The table lists the net spin moment per atom, work function and density of states near the Fermi level of 7 films that contain cobalt, all calculated with WC in SIESTA 5.4.2. Structure relaxation was done first, with PBEsol, and the values here build on those structures.

\begin{tabular}{lrrrrr}
\hline
crystal & crystal structure & film & net moment per atom (μB) & work function (eV) & DOS within 0.2 eV of the Fermi level (states/eV per atom) \\
\hline
BaCo2As2(101) & I4/mmm & 3.7 Å & 0.38 & 4.0 & 1.0 \\
CoCu(11-20) & WC type & 3.7 Å & 0.91 & 4.4 & 1.1 \\
VAlCo2(110) & Heusler & 6.0 Å & 0.02 & 4.6 & 1.0 \\
CoNi(110) & P4/mmm & 10.3 Å & 1.22 & 4.6 & 1.3 \\
CoNi3B2(110) & Fmm2 & 7.2 Å & 0.15 & 4.7 & 0.9 \\
GaCo3(0001) & P6\_3/mmc & 8.1 Å & 1.07 & 4.7 & 1.2 \\
CoRh(10-10) & NiAs type & 9.1 Å & 1.19 & 4.8 & 1.4 \\
\hline
\end{tabular}

The largest net spin moment per atom belongs to CoNi(110), at 1.22 μB, and the smallest net spin moment per atom to VAlCo2(110), at 0.02 μB. A higher density of states near the Fermi level usually comes with a larger net spin moment per atom here, with some exceptions. The trend fails for VAlCo2(110) and CoNi3B2(110). VAlCo2(110) leads in density of states near the Fermi level, 1.0 states/eV per atom to 0.9 states/eV per atom, and yet its net spin moment per atom of 0.02 μB is smaller than the 0.15 μB of CoNi3B2(110).